# Table of density and mean nearest-neighbour distance for crystals that contain platinum

Using PBEsol in SIESTA, we calculate the density and mean nearest-neighbour distance for each of 7 crystals that contain platinum. The table shows the values.

| crystal | structure | density (g/cm³) | mean nearest-neighbour distance (Å) |
|---|---|---|---|
| K2PtBr6 | P4/mnc | 4.78 | 2.6841 |
| CoNiPt2Si4 | Pm | 9.75 | 2.3086 |
| Cd2Pt | antifluorite | 10.98 | 2.7424 |
| NiPt3Si4 | Pmc2_1 | 11.03 | 2.3793 |
| Al4NiPt3 | R3 | 11.15 | 2.5124 |
| CuPt | WC type | 15.97 | 2.6481 |
| NiPt2Rh | P3m1 | 16.63 | 2.5912 |

No clear tendency connects density and mean nearest-neighbour distance in the table. Of all entries, Cd2Pt shows the largest mean nearest-neighbour distance (2.7424 Å) and CoNiPt2Si4 the smallest mean nearest-neighbour distance (2.3086 Å).